# Shear modulus, density and elastic constant C13 across crystals of space group P4/mmm

Here we give calculated shear modulus, density and elastic constant C13 for 7 crystals of space group P4/mmm. All values come from r2SCAN runs in VASP.

| crystal | shear modulus (GPa) | density (g/cm³) | C13 (GPa) |
|---|---|---|---|
| HfTaSi2 | 66 | 9.66 | 46.89 |
| HfTiN2 | 184 | 9.93 | 119.38 |
| K2PtCl4 | 9 | 3.39 | 8.66 |
| Sr2Ti2O5 | 86 | 4.95 | 75.02 |
| CsGeI2F | 15 | 4.72 | 16.02 |
| Al4GaIr5 | 106 | 13.99 | 193.80 |
| CuPd2Sn | 50 | 10.64 | 138.89 |

Of all entries, Al4GaIr5 has the highest density, at 13.99 g/cm³, and K2PtCl4 the lowest, at 3.39 g/cm³. Looking across the table, elastic constant C13 and density mostly move together, a higher elastic constant C13 usually meaning a higher density. Sr2Ti2O5 runs against this trend: its elastic constant C13 is higher than that of HfTaSi2 (75.02 GPa against 46.89 GPa), yet its density, at 4.95 g/cm³, is lower than the 9.66 g/cm³ of HfTaSi2.